### Minimum direct gaps: crystals of space group P3m1

This table holds calculated minimum direct gaps for 13 crystals of space group P3m1. The method is G0W0@PBE, and the program is ABINIT 10.8.3. All structures were first relaxed with PBE. The calculations here then started from them. Mean atomic mass is given for reference. It is determined by the formula, not computed.

| crystal | mean atomic mass (u) | minimum direct gap (eV) |
|---|---|---|
| ZnBeS2 | 34.6 | 4.40 |
| ZnBeO2 | 26.6 | 3.96 |
| ZnBeSe2 | 58.1 | 3.11 |
| Al2GaP3 | 36.1 | 2.77 |
| MgZnCdS3 | 49.7 | 2.68 |
| CaZnCdS3 | 52.3 | 2.54 |
| AlGa2P3 | 43.2 | 2.51 |
| LaInS3 | 70.0 | 2.32 |
| AlBPN | 20.7 | 2.26 |
| LaBiS3 | 88.8 | 2.17 |
| BeCd2SeS2 | 62.8 | 1.65 |
| ZnHgS2 | 82.5 | 0.91 |
| YGaSb2 | 100.5 | 0.59 |

The minimum direct gap ranges from 0.59 eV for YGaSb2 up to 4.40 eV for ZnBeS2. Crystals with a larger minimum direct gap mostly have a lower mean atomic mass. Compare ZnBeSe2 and AlBPN. The minimum direct gap of ZnBeSe2 is larger, 3.11 eV against 2.26 eV, but its mean atomic mass is higher: 58.1 u against 20.7 u. In ZnBeO2 3.96 eV, ZnBeS2 4.40 eV, ZnBeSe2 3.11 eV, one element moves down its group, and the minimum direct gap shows no steady trend.